## A table of change in volume per atom, substitution energy and distance to the site's neighbours for point defects in crystals that contain copper

In this example we consider 12 point defects in crystals that contain copper. For each of them the change in volume per atom, substitution energy and distance to the site's neighbours were calculated at the r2SCAN level using the unnamed code, and the results are collected in the following table.

| crystal | crystal structure | defect | change in volume (%) | substitution energy (eV) | mean distance to neighbours (Å) |
|---|---|---|---|---|---|
| Al2CuAgTe4 | I-4 | S-doped, cell of 32 atoms | -2.29 | -0.7 | 2.3965 |
| Cu2Sb | P4/nmm | Ge-doped, cell of 24 atoms | -1.90 | 0.3 | 2.6522 |
| Cu2GeSe3 | Imm2 | S-doped, cell of 30 atoms | -1.07 | -0.3 | 2.2597 |
| MgCu3Se2S2 | P3m1 | Ga-doped, cell of 32 atoms | -0.75 | 0.5 | 2.2936 |
| GaCuHg2S4 | I-4 | Al-doped, cell of 32 atoms | -0.61 | -1.2 | 2.3117 |
| CuBC4N4 | P-43m | Co-doped, cell of 40 atoms | -0.29 | 0.7 | 1.9054 |
| GaCuHg2Se4 | I-42m | Cd-doped, cell of 32 atoms | -0.12 | -1.0 | 2.6467 |
| Cu4SnP10 | R3m | Ge-doped, cell of 30 atoms | 0.27 | 1.3 | 2.3601 |
| CaCuO2 | P4/mmm | Ag-doped, cell of 32 atoms | 0.33 | 6.7 | 2.6076 |
| InCuSe2 | I-42d | Cl-doped, cell of 32 atoms | 1.73 | 0.7 | 2.8219 |
| CaCuAs | P6_3/mmc | Te-doped, cell of 24 atoms | 2.73 | 0.9 | 2.5562 |
| Cu4O3 | I4_1/amd | P-doped, cell of 28 atoms | 4.90 | 3.4 | 2.1101 |

There is a general tendency for the change in volume per atom to be larger where the substitution energy is higher. The tendency does not hold for every pair. Compare Ge-doped Cu2Sb and Al-doped GaCuHg2S4: Ge-doped Cu2Sb has the higher substitution energy (0.3 eV against -1.2 eV), while its change in volume per atom is smaller (-1.90 % against -0.61 %). The substitution energy ranges from -1.2 eV for Al-doped GaCuHg2S4 to 6.7 eV for Ag-doped CaCuO2.